For 19 films with (001) faces, the table gives the mean nearest-neighbour distance and surface energy as calculated with PET-OMat-S in UPET.

| crystal | crystal structure | film | mean nearest-neighbour distance (Å) | surface energy (J/m²) |
|---|---|---|---|---|
| InTe(001) | rock salt | 6.3 Å | 3.0257 | 0.1 |
| BiVO4(001) | I4_1/a | 8.7 Å | 1.8566 | 0.4 |
| ReTe2(001) | Pa-3 | 13.1 Å | 2.6560 | 0.4 |
| BaSi(001) | Cmcm | 4.1 Å | 2.7896 | 0.5 |
| Sr2VO4(001) | I4/mmm | 12.6 Å | 2.1203 | 0.6 |
| SrNiO2(001) | Cmcm | 7.4 Å | 2.0481 | 0.9 |
| Al(001) | fcc | 14.1 Å | 2.8533 | 0.9 |
| Zr3CN2(001) | I4/mmm | 20.9 Å | 2.2860 | 1.0 |
| VO2(001) | rutile | 5.7 Å | 1.8352 | 1.2 |
| RuGe(001) | P2_13 | 4.8 Å | 2.4271 | 1.2 |
| AlPt(001) | P2_13 | 4.9 Å | 2.5147 | 1.3 |
| CoNi2Si6(001) | Immm | 5.7 Å | 2.3225 | 1.4 |
| ZrNi4As2(001) | P4_2/mnm | 3.7 Å | 2.4211 | 1.4 |
| TaC(001) | rock salt | 4.5 Å | 2.1782 | 1.4 |
| Nb3CN2(001) | Immm | 9.4 Å | 2.1602 | 1.6 |
| NiSi(001) | Pnma | 14.1 Å | 2.2843 | 1.8 |
| CrP(001) | Pnma | 11.8 Å | 2.3039 | 2.1 |
| FeCo4(001) | C2/m | 5.3 Å | 2.4110 | 2.6 |
| YSc2N3(001) | Immm | 14.7 Å | 2.2121 | 2.8 |

The table shows no clear relation between surface energy and mean nearest-neighbour distance.